For 13 crystals with the zinc-blende structure, we calculated the minimum direct gaps with B3PW91 in PySCF 2.15.1, and the results are listed in the table. The structures used here had already been relaxed with another method, PBEsol. The mean atomic mass follows from the formula of each crystal and was not calculated.

```
crystal	minimum direct gap (eV)	mean atomic mass (u)
CdTe	1.87	120.0
InSb	0.61	118.3
HgS	0.38	116.3
ZnTe	2.54	96.5
GaSb	1.04	95.7
CdSe	1.67	95.7
CsF	7.59	76.0
GaAs	1.50	72.3
CdS	2.34	72.2
ZnS	3.58	48.7
BAs	4.61	42.9
AlP	4.61	29.0
BN	10.85	12.4
```

The largest minimum direct gap in the table belongs to BN, at 10.85 eV, and the smallest to HgS, at 0.38 eV. A larger minimum direct gap usually goes with a lower mean atomic mass in this table. This is a tendency, and it has exceptions. ZnTe and GaAs run against this: ZnTe has the larger minimum direct gap (2.54 eV against 1.50 eV), yet its mean atomic mass is higher (96.5 u against 72.3 u).